### Table of volume per atom, lattice parameter c and formation energy for crystals of space group P4/mbm that contain palladium

Listed here are 6 crystals of space group P4/mbm that contain palladium together with their volume per atom, lattice parameter c and formation energy, which were obtained from PET-OMat-S calculations in UPET 0.3.1. Mean atomic masses were obtained from the formulas and are not outputs of the calculations.

```
crystal   volume per atom (Å³)  c (Å)  formation energy (eV/atom)  mean atomic mass (u)
Gd2Pd2Pb                 23.46   3.67                      -0.815                146.91
Y2Pd2Pb                  22.86   3.60                      -0.846                119.57
Lu2CdPd2                 21.20   3.58                      -0.821                135.04
Lu2Pd2Sn                 21.09   3.58                      -0.942                136.30
Lu2Pd2Pb                 21.73   3.49                      -0.842                154.00
Sc2Pd2Pb                 19.94   3.38                      -0.765                101.99
```

At the upper end of the range of lattice parameter c lies Gd2Pd2Pb with 3.67 Å, and at the lower end Sc2Pd2Pb with 3.38 Å. Crystals with a larger lattice parameter c tend to have a larger volume per atom as well. An exception is Lu2Pd2Sn: its lattice parameter c (3.58 Å) is larger than that of Lu2Pd2Pb (3.49 Å), yet its volume per atom, 21.09 Å³, is smaller than that of Lu2Pd2Pb (21.73 Å³).